PBEsol calculations in SIESTA 5.4.2 supply the density and volume per atom for the 10 crystals of space group P-3m1 that contain sulfur of this table. The mean atomic mass is not a calculated result but follows from the formula.

```
crystal    density (g/cm³)  volume per atom (Å³)  mean atomic mass (u)
Zr2SN2                 5.6                14.291                 48.50
LiVS2                  3.5                14.325                 30.50
Au3Bi2PS6              8.7                19.706                102.68
Hg2PbS3                8.8                22.037                117.43
Ba2TiNbS6              4.5                22.193                 60.78
GeSn2S3                5.0                22.589                 67.70
Y2S3                   4.0                22.645                 54.80
MgPb2S3                6.3                23.352                 89.15
Sr2MgS3                3.5                23.576                 49.29
SnPb2S3                6.8                25.459                104.88
```

The mean atomic mass and the density mostly rise together across the table. Compared with Zr2SN2, Ba2TiNbS6 has the higher mean atomic mass (60.78 u against 48.50 u) and still the lower density (4.5 g/cm³ against 5.6 g/cm³).

Ba2TiNbS6 is less dense than Zr2SN2 although its atoms are heavier. The reason is the larger volume per atom, 22.193 Å³ against 14.291 Å³, since density is the mean atomic mass divided by the volume per atom. The 3 crystals that contain lead have a mean density of 7.3 g/cm³. The others average 5.0 g/cm³.